**Calculated volume per atom, density and minimum direct gap of crystals that contain oxygen**

Calculated values (RPBE+U, the unnamed code) of the volume per atom, density and minimum direct gap are tabulated for 8 crystals that contain oxygen.

| crystal | volume per atom (Å³) | density (g/cm³) | minimum direct gap (eV) |
|---|---|---|---|
| SnSiO4 (Cmmm) | 10.417 | 5.60 | 1.664 |
| TiSiO4 (Cmmm) | 9.606 | 4.03 | 1.620 |
| HfTiZn2O6 (C2/m) | 13.155 | 5.72 | 3.004 |
| TiZn2SnO6 (C2/m) | 13.017 | 5.02 | 2.366 |
| SiGeO4 (Cmmm) | 9.067 | 5.03 | 2.520 |
| ZrTiZn2O6 (C2/m) | 13.245 | 4.59 | 2.915 |
| SrCaTi2O6 (Cmmm) | 12.284 | 4.32 | 2.544 |
| HfSiO4 (Cmmm) | 10.629 | 7.05 | 1.855 |

The volume per atom and the minimum direct gap tend to increase together. An exception is SnSiO4: its volume per atom is larger than that of SiGeO4 (10.417 Å³ against 9.067 Å³), yet its minimum direct gap is smaller (1.664 eV against 2.520 eV). The 4 crystals that contain silicon have a mean minimum direct gap of 1.915 eV, the others one of 2.707 eV.